Here is a table of 14 crystals that contain aluminium with their formation energy, transverse speed of sound and volume per atom, all calculated with PET-OMat-S in UPET 0.3.1.

```
crystal	structure	formation energy (eV/atom)	transverse speed of sound (km/s)	volume per atom (Å³)
Al8Cu3Pt	C222	-0.2807	1.96	15.351
AlGa2In3N6	Cm	-0.3518	3.56	13.566
GaAlN2	R3m	-0.9750	4.98	11.195
LiAlTe2	I-42d	-0.7280	1.85	30.658
AlMoN2	P3m1	-0.7052	3.62	11.314
AlIn2Sb3	I-4m2	-0.1138	2.01	34.280
AlNiPdBi	Pmn2_1	-0.3263	1.75	17.450
Al5Co	P2/m	-0.1221	3.47	14.683
AlAgS2	P3m1	-0.6948	1.58	18.710
Al3NiRhIr	P4mm	-0.8863	3.06	13.109
Al6SbN5	Cm	-0.8527	4.16	13.016
AlGa2In2As5	Cm	-0.3081	2.54	25.943
AlIn5As6	Pmm2	-0.2679	2.32	28.512
Al4CuPt3	R3	-0.8648	2.34	14.590
```

On the whole, the volume per atom goes down as the transverse speed of sound goes up: where the transverse speed of sound is higher, the volume per atom is usually smaller. An example that does not fit is AlIn2Sb3 against AlAgS2: 2.01 km/s against 1.58 km/s in transverse speed of sound, but 34.280 Å³ against 18.710 Å³ in volume per atom, so the volume per atom of AlIn2Sb3 is larger.

Another exception shows up when AlGa2In2As5 is compared with Al8Cu3Pt. The transverse speed of sound of AlGa2In2As5 is higher, 2.54 km/s against 1.96 km/s, yet its volume per atom is larger: 25.943 Å³ for AlGa2In2As5 and 15.351 Å³ for Al8Cu3Pt. The 4 crystals that contain nitrogen have a mean transverse speed of sound of 4.08 km/s, while the rest average 2.29 km/s. The highest transverse speed of sound in the table belongs to GaAlN2 (4.98 km/s), and the lowest to AlAgS2 (1.58 km/s). With transverse speeds of sound of 2.32 km/s and 2.34 km/s, AlIn5As6 and Al4CuPt3 are very close in transverse speed of sound. Their volumes per atom, 28.512 Å³ and 14.590 Å³, are not.